Calculated minimum optical phonon frequency, lattice parameter a and maximum zone-centre phonon frequency without LO shift of crystals with the wurtzite structure that contain nitrogen

The table below lists the minimum optical phonon frequency, lattice parameter a and maximum zone-centre phonon frequency without LO shift of 9 crystals with the wurtzite structure that contain nitrogen, as calculated with PBEsol in the unnamed plane-wave code.

| crystal | min. optical phonon at Γ (cm⁻¹) | a (Å) | max. phonon at Γ, no LO shift (cm⁻¹) |
|---|---|---|---|
| BN | 468.64 | 2.541 | 1116.73 |
| AlN | 234.97 | 3.114 | 712.41 |
| GaN | 136.43 | 3.183 | 678.10 |
| NbN | 96.82 | 3.156 | 636.09 |
| LaN | 89.34 | 4.115 | 378.92 |
| WN | 84.52 | 2.887 | 729.85 |
| InN | 83.71 | 3.537 | 561.46 |
| TaN | 79.90 | 3.122 | 663.33 |
| AcN | 60.22 | 4.242 | 382.73 |

The lattice parameter a ranges from 2.541 Å for BN to 4.242 Å for AcN. On the whole, lattice parameter a and maximum zone-centre phonon frequency without LO shift move in opposite directions across the table, although individual crystals depart from this. GaN and NbN form an exception: the larger lattice parameter a belongs to GaN (3.183 Å, compared with 3.156 Å), whereas its maximum zone-centre phonon frequency without LO shift (678.10 cm⁻¹) is higher than that of NbN (636.09 cm⁻¹). The lattice parameter a increases steadily along the series BN 2.541 Å, AlN 3.114 Å, GaN 3.183 Å, InN 3.537 Å, in which one element is replaced by the next heavier member of its group.